# Minimum direct gaps across crystals that contain selenium

Here are 6 crystals that contain selenium. Their minimum direct gaps were calculated with LC-ωPBE in the unnamed plane-wave code. All structures had been relaxed with r2SCAN before these runs. The mean atomic mass column is taken from the formula, not calculated.

\begin{tabular}{lrrr}
\hline
crystal & structure & mean atomic mass (u) & minimum direct gap (eV) \\
\hline
Zn5Te4Se & R3m & 91.6 & 6.045 \\
MgCd5Te4Se2 & P3m1 & 104.6 & 5.674 \\
ZnCd5Te4Se2 & P3m1 & 108.0 & 5.529 \\
BeCd5Te4Se2 & P3m1 & 103.3 & 5.504 \\
Cd5HgTe4Se2 & P3m1 & 119.2 & 5.085 \\
Hg5Te4Se & R3m & 159.2 & 3.795 \\
\hline
\end{tabular}

Zn5Te4Se tops the table in minimum direct gap with 6.045 eV, while Hg5Te4Se sits at the bottom with 3.795 eV. Where the minimum direct gap is larger, the mean atomic mass is mostly lower. An exception: MgCd5Te4Se2 has a larger minimum direct gap than BeCd5Te4Se2 (5.674 eV, 5.504 eV), and still its mean atomic mass is higher (104.6 u, 103.3 u).